# Computed maximum shift of a host atom, outward shift of the neighbours and defect formation energy of selected nitrogen vacancies

For this report I calculated the maximum shift of a host atom, outward shift of the neighbours and defect formation energy of 9 nitrogen vacancies, using PET-OMat-S in UPET, and the results are gathered in the table below.

| crystal | crystal structure | defect | max. shift of a host atom (Å) | mean outward shift of neighbours (Å) | defect formation energy (eV) |
|---|---|---|---|---|---|
| AlGaIn2N4 | Pm | N vacancy (next to 1 Al, 2 Ga and 1 In), cell of 31 atoms | 0.27 | 0.0 | 2.450 |
| GaAlN2 | P3m1 | N vacancy (next to 3 Al and 1 Ga), cell of 35 atoms | 0.14 | 0.0 | 4.137 |
| SrMg2N2 | P-3m1 | N vacancy, cell of 29 atoms | 0.11 | 0.1 | 2.917 |
| Ga3InN4 | P3m1 | N vacancy (site 3 of 4), cell of 31 atoms | 0.11 | 0.0 | 2.730 |
| YScInN3 | I4mm | N vacancy (next to 4 In, 1 Sc and 1 Y), cell of 29 atoms | 0.10 | 0.0 | 1.386 |
| YAlIn2N4 | P3m1 | N vacancy (next to 1 Al), +1.5% biaxial strain in the (0001) plane, cell of 31 atoms | 0.08 | −0.1 | 3.141 |
| Sc5InN6 | P2/m | N vacancy (site 3 of 4), cell of 23 atoms | 0.07 | 0.1 | 3.914 |
| Hf2CN | P4/mmm | N vacancy, cell of 31 atoms | 0.07 | 0.1 | 3.755 |
| Ta4CN | P-3m1 | N vacancy, cell of 23 atoms | 0.03 | 0.0 | 2.511 |

In this table there is no clear relationship between the maximum shift of a host atom and the outward shift of the neighbours. The maximum shift of a host atom ranges from 0.03 Å for the N vacancy in Ta4CN up to 0.27 Å for the N vacancy in AlGaIn2N4.